The values in this table come from AM05 calculations in SIESTA and cover the lattice parameter c, effective hole mass, effective electron mass and density of 6 crystals with the wurtzite structure.

\begin{tabular}{lrrrr}
\hline
crystal & c (Å) & hole mass (mₑ) & electron mass (mₑ) & density (g/cm³) \\
\hline
GaN & 5.2065 & 0.391 & 0.164 & 6.04 \\
InP & 6.8575 & 0.146 & 0.054 & 4.67 \\
GaP & 6.3560 & 0.249 & 0.172 & 4.08 \\
BN & 4.2115 & 0.692 & 0.409 & 3.48 \\
AlN & 4.9921 & 0.636 & 0.301 & 3.24 \\
AlP & 6.3729 & 0.459 & 0.323 & 2.32 \\
\hline
\end{tabular}

The largest effective hole mass belongs to BN (0.692 mₑ), the smallest to InP (0.146 mₑ). Where the effective hole mass is larger, the effective electron mass is mostly larger too. GaN departs from this tendency: its effective hole mass is larger than that of GaP (0.391 mₑ against 0.249 mₑ), yet its effective electron mass is smaller (0.164 mₑ against 0.172 mₑ).